### Table of outward shift of the neighbours and maximum shift of a host atom for point defects in crystals that contain lithium

With WC in SIESTA 5.4.2, the outward shift of the neighbours and maximum shift of a host atom were calculated for 7 point defects in crystals that contain lithium, and the table collects the results.

```
crystal  crystal structure                                                                      defect  mean outward shift of neighbours (Å)  max. shift of a host atom (Å)
Li                     bcc                                                Li vacancy, cell of 53 atoms                                -0.194                            0.2
LiO                  P-62m                                  Li vacancy (site 2 of 2), cell of 35 atoms                                 0.100                            0.2
Li3Sb             P6_3/mmc                                         Li-on-Sb antisite, cell of 24 atoms                                 0.063                            0.1
LiCl                  Immm         Cl vacancy, −2% biaxial strain in the (110) plane, cell of 31 atoms                                -0.062                            0.1
LiMg2Pt               R-3m  Mg-on-Li antisite, +2% biaxial strain in the (111) plane, cell of 32 atoms                                 0.071                            0.1
Li2O          antifluorite                                                 O vacancy, cell of 23 atoms                                 0.060                            0.1
Li2AlAg              F-43m                 Ag-on-Li antisite (next to 4 Al and 4 Li), cell of 32 atoms                                -0.017                            0.0
```

No crystal in the table exceeds the outward shift of the neighbours of the Li vacancy in LiO (0.100 Å), and none falls below that of the Li vacancy in Li (-0.194 Å). No clear relation between outward shift of the neighbours and maximum shift of a host atom emerges from the table.